Computed formation energy and density of crystals that contain rhodium

We calculate the formation energy and density of 15 crystals that contain rhodium with PBE, using Quantum ESPRESSO, and collect the results below. The formula alone sets the mean atomic mass, so this column is not a calculated result.

| crystal | formation energy (eV/atom) | density (g/cm³) | mean atomic mass (u) |
|---|---|---|---|
| RhRu (CsCl type) | 0.512 | 11.737 | 101.99 |
| AgRhRu2 (P3m1) | 0.190 | 11.578 | 103.23 |
| CoRh (WC type) | 0.036 | 10.446 | 80.92 |
| RhRu3 (Cmcm) | 0.007 | 12.206 | 101.53 |
| RhRu5 (P-3m1) | -0.002 | 12.169 | 101.38 |
| Ni2RhIrMo12 (Fm-3) | -0.004 | 10.810 | 97.74 |
| RhIr (Pmm2) | -0.020 | 17.182 | 147.56 |
| Fe5NiRh4 (P4/m) | -0.033 | 9.413 | 74.96 |
| Rh6GePb (P-6m2) | -0.041 | 12.194 | 112.16 |
| PtRhPb4 (Cmme) | -0.102 | 13.214 | 187.80 |
| Rh6WMo (P-6m2) | -0.272 | 12.994 | 112.16 |
| AlCoRh2 (P-3m1) | -0.303 | 9.003 | 72.93 |
| CoNiRh4S8 (F-43m) | -0.460 | 5.715 | 56.12 |
| Rh2S3 (R-3c) | -0.493 | 6.059 | 60.40 |
| Al4Ni3Rh (Im-3m) | -0.715 | 6.382 | 48.36 |

At 17.182 g/cm³, the density of RhIr is the highest in the set. CoNiRh4S8 has the lowest, 5.715 g/cm³. In general, where the mean atomic mass is higher, the density is higher too. Compare AgRhRu2 and RhRu3. The mean atomic mass of AgRhRu2 is higher, 103.23 u against 101.53 u, yet its density of 11.578 g/cm³ is lower than the 12.206 g/cm³ of RhRu3. With a volume per atom of 14.806 Å³ against 13.813 Å³, the atoms of AgRhRu2 take up more room than those of RhRu3. This makes AgRhRu2 less dense despite its heavier atoms, since density is mean atomic mass over volume per atom. Splitting the table, the 4 crystals that contain nickel give a mean density of 8.080 g/cm³, the remaining ones 11.707 g/cm³.